Calculated mean nearest-neighbour distance, density of states near the Fermi level and density, crystals that contain indium

The table covers 7 crystals that contain indium. Their mean nearest-neighbour distance, density of states near the Fermi level and density were not measured but calculated, using LDA as implemented in CP2K 2026.2.

```
crystal      structure  mean nearest-neighbour distance (Å)  DOS within 0.2 eV of the Fermi level (states/eV per atom)  density (g/cm³)
Ga2InSb2As        P3m1                               2.5977                                                        0.1             5.68
InC          rock salt                               2.3677                                                        0.5             7.93
Ga2InBi2P         P3m1                               2.5686                                                        0.1             6.81
In5Ni2Ag2Bi       P3m1                               2.7246                                                        0.5             9.20
GaIn              Aem2                               2.6458                                                        0.2             6.68
Al2InBAs4         P3m1                               2.3279                                                        0.0             4.67
InCuBi            I4mm                               2.8352                                                        0.4             9.88
```

Where the density was higher, the density of states near the Fermi level was mostly higher too. InCuBi and InC did not fit this. The density of InCuBi was higher (9.88 g/cm³ against 7.93 g/cm³), but its density of states near the Fermi level, 0.4 states/eV per atom, was lower than the 0.5 states/eV per atom of InC. Of all entries, InCuBi had the highest density, at 9.88 g/cm³, and Al2InBAs4 the lowest, at 4.67 g/cm³. Since LDA usually underestimates volumes slightly, the densities it gives are usually slightly too high.